## Band gap and mean nearest-neighbour distance of films that contain lithium

The table lists the band gap and mean nearest-neighbour distance of 16 films that contain lithium. All values were calculated with r2SCAN in VASP.

```
crystal,crystal structure,film,band gap (eV),mean nearest-neighbour distance (Å)
LiAg(110),–,"10 Å, Ag at the surface",0.0,2.60
LiIn(110),CsCl type,9.4 Å,0.0,2.97
LiHg(110),CsCl type,6.9 Å,0.0,2.83
Li2CdGe(110),Heusler,4.5 Å,0.0,2.79
LiTiO2(001),I4_1/amd,4.2 Å,0.0,2.01
Li2GaAu(110),F-43m,6.5 Å,0.0,2.57
LiFeO2(001),I4_1/amd,4.1 Å,0.0,2.02
LiF(110),rock salt,4.3 Å,6.6,1.94
LiBi(110),P4/mmm,9.4 Å,0.0,3.02
LiMoC2(11-20),R-3m,6.1 Å,0.0,1.97
LiZn3(0001),P6_3/mmc,8.6 Å,0.0,2.69
Li2CN2(100),I4/mmm,7.3 Å,4.1,1.54
LiNbO3(11-20),R3c,7.7 Å,3.3,1.88
LiMgPdSn(110),F-43m,9.1 Å,0.0,2.72
LiMgAs(110),half-Heusler,4.4 Å,2.0,2.57
Li2SiO3(110),Cmc2_1,4.7 Å,4.5,1.68
```

Crystals with a larger band gap mostly have a smaller mean nearest-neighbour distance. This is a tendency, not a strict rule. One exception is LiMgAs(110) compared with LiMoC2(11-20): LiMgAs(110) has the larger band gap of the two (2.0 eV against 0.0 eV), yet its mean nearest-neighbour distance is larger (2.57 Å against 1.97 Å). At the top of the range in mean nearest-neighbour distance stands LiBi(110), with 3.02 Å. At the bottom stands Li2CN2(100), with 1.54 Å.